Below are 9 crystals that contain palladium with their density of states near the Fermi level and maximum atomic spin moment. All values were calculated with PBEsol using Quantum ESPRESSO. Structures had been relaxed with PBE before these calculations.

| crystal | DOS within 0.2 eV of the Fermi level (states/eV per atom) | max. spin moment of an atom (μB) |
|---|---|---|
| Ni3Pd2 (I4/mmm) | 1.630 | 0.794 |
| Co2NiPd (Pmm2) | 1.042 | 1.922 |
| Co7Pd3 (P3m1) | 0.918 | 1.993 |
| Co2PdPt (Cmmm) | 1.227 | 2.002 |
| CoNiPd (P-6m2) | 1.282 | 2.015 |
| CoPd (R-3m) | 1.171 | 2.019 |
| MnFe3Ni2Pd2 (P4mm) | 0.783 | 3.467 |
| MnFe2Pd3 (P4/mmm) | 0.732 | 3.797 |
| MnPd3 (I4/mmm) | 0.889 | 3.982 |

Of all entries, Ni3Pd2 has the highest density of states near the Fermi level, at 1.630 states/eV per atom, and MnFe2Pd3 the lowest, at 0.732 states/eV per atom. The tendency is clear but not strict: a larger maximum atomic spin moment usually means a lower density of states near the Fermi level. CoNiPd and Co2NiPd do not fit. The maximum atomic spin moment is larger for CoNiPd (2.015 μB against 1.922 μB), while the density of states near the Fermi level of CoNiPd is higher (1.282 states/eV per atom against 1.042 states/eV per atom). Co7Pd3 (maximum atomic spin moment 1.993 μB) and CoNiPd (maximum atomic spin moment 2.015 μB) are close in maximum atomic spin moment but differ clearly in density of states near the Fermi level, 0.918 states/eV per atom against 1.282 states/eV per atom.